Using UPET at the PET-OMat-S level, we obtain the mean nearest-neighbour distance, formation energy and density for 9 crystals of space group R3m. The table below summarizes them. The formula of each crystal fixes its mean atomic mass, so this column is not a computed result.

\begin{tabular}{lrrrr}
\hline
crystal & mean atomic mass (u) & mean nearest-neighbour distance (Å) & formation energy (eV/atom) & density (g/cm³) \\
\hline
Co3Cu3Sn2 & 75.6 & 2.576 & 0.1228 & 9.18 \\
HfSiC2 & 57.6 & 1.982 & -0.0264 & 7.17 \\
MgHg4Te2Se3 & 131.9 & 2.735 & -0.3516 & 6.74 \\
Ni2PtRu2Si10 & 53.0 & 2.389 & -0.3583 & 5.98 \\
AlGa3As2P2 & 56.0 & 2.415 & -0.4034 & 4.18 \\
MgCdTeS & 74.1 & 2.628 & -0.8169 & 4.17 \\
Y2Pt2SiTe & 120.6 & 2.720 & -1.0699 & 8.65 \\
Y2Pt2BiSb & 149.8 & 2.860 & -1.1126 & 10.02 \\
HfTi4CN4 & 43.8 & 2.157 & -1.6109 & 7.14 \\
\hline
\end{tabular}

On the whole, the mean atomic mass grows with the mean nearest-neighbour distance, although the trend admits exceptions. One exception concerns Ni2PtRu2Si10 and HfSiC2: Ni2PtRu2Si10 has the larger mean nearest-neighbour distance, 2.389 Å compared with 1.982 Å, but its mean atomic mass, 53.0 u, is lower than the 57.6 u of HfSiC2. The mean nearest-neighbour distance spans a range from 1.982 Å for HfSiC2 to 2.860 Å for Y2Pt2BiSb.